**Gap between filled and empty levels, outward shift of the neighbours, maximum shift of a host atom and defect formation energy across a set of point defects in crystals that contain silicon**

This update covers 10 point defects in crystals that contain silicon, with the gap between filled and empty levels, outward shift of the neighbours, maximum shift of a host atom and defect formation energy of each calculated with PBE in GPAW 26.7.0.

```
crystal   crystal structure                                                                defect  gap between filled and empty levels (eV)  mean outward shift of neighbours (Å)  max. shift of a host atom (Å)  defect formation energy (eV)
Si2Ge                    Pm                            Si vacancy (site 6 of 8), cell of 23 atoms                                     0.430                                  0.34                           0.73                          2.53
Ge2SiN4               I-42d                                   Ge-on-Si antisite, cell of 28 atoms                                     2.185                                  0.10                           0.10                          2.41
Si3Ge5                 P3m1                     Ge-on-Si antisite (site 3 of 3), cell of 32 atoms                                     0.154                                  0.04                           0.04                         −0.09
Si3Ge                  P3m1                                   Si-on-Ge antisite, cell of 36 atoms                                     0.435                                 −0.04                           0.05                         −0.14
SiC                   I-4m2  C vacancy, −1.2% biaxial strain in the (001) plane, cell of 31 atoms                                     0.068                                 −0.07                           0.24                          3.45
Si7Ge                 I-42m                            Si vacancy (site 3 of 3), cell of 31 atoms                                     0.000                                 −0.14                           0.16                          3.40
Si3Ge7                  R3m                            Si vacancy (site 3 of 3), cell of 29 atoms                                     0.000                                 −0.29                           0.51                          2.53
Si2Ge3Sn               Imm2                  Ge vacancy (next to 2 Ge and 2 Si), cell of 29 atoms                                     0.000                                 −0.29                           0.47                          2.73
SiGe2                 I-4m2                           Ge vacancy (next to 4 Si), cell of 29 atoms                                     0.000                                 −0.33                           0.34                          3.49
Si3Ge2Sn               Imm2                  Ge vacancy (next to 2 Ge and 2 Si), cell of 29 atoms                                     0.000                                 −0.60                           2.13                          1.47
```

Where the outward shift of the neighbours is larger, the gap between filled and empty levels is usually larger too. The Si vacancy in Si2Ge and the Ge-on-Si antisite in Ge2SiN4 go against this. The outward shift of the neighbours of the Si vacancy in Si2Ge is larger (0.34 Å versus 0.10 Å), but its gap between filled and empty levels, 0.430 eV, is smaller than the 2.185 eV of the Ge-on-Si antisite in Ge2SiN4.

For these defects, which are neutral, the energies assume atoms are exchanged with the pure elements.